Computed refractive index, Young's modulus, linear thermal expansion coefficient at 300 K and heat capacity at 300 K of crystals of space group Pnma

The following 7 crystals of space group Pnma were calculated with PBEsol in VASP 6.6.1. The table gives their refractive index, Young's modulus, linear thermal expansion coefficient at 300 K and heat capacity at 300 K.

| crystal | long-wavelength refractive index | Young's modulus (GPa) | linear thermal expansion at 300 K (×10⁻⁶/K) | isobaric heat capacity at 300 K (J/(K·mol of atoms)) |
|---|---|---|---|---|
| PbCl2 | 2.3 | 28 | 26.13 | 24.98 |
| BaBr2 | 2.0 | 28 | 28.20 | 25.75 |
| PbBr2 | 2.5 | 20 | 27.04 | 25.38 |
| SrH2 | 2.1 | 64 | 14.65 | 14.13 |
| BaCl2 | 1.8 | 34 | 26.68 | 25.23 |
| CaH2 | 2.2 | 85 | 14.09 | 12.90 |
| BaH2 | 2.1 | 43 | 12.61 | 15.38 |

At 85 GPa, the Young's modulus of CaH2 is the highest in the set. The Young's modulus of PbBr2, 20 GPa, is the lowest. As a rule, the heat capacity at 300 K falls as the Young's modulus rises, although individual crystals deviate. The tendency does not hold for BaBr2 and PbBr2. Although BaBr2 has a higher Young's modulus (28 GPa against 20 GPa), its heat capacity at 300 K is higher (25.75 J/(K·mol of atoms) against 25.38 J/(K·mol of atoms)). Averaged over the 3 crystals that contain hydrogen, the Young's modulus is 64 GPa. For the rest of the table the mean is 28 GPa. Moving down the group in CaH2 85 GPa, SrH2 64 GPa, BaH2 43 GPa, the Young's modulus drops steadily.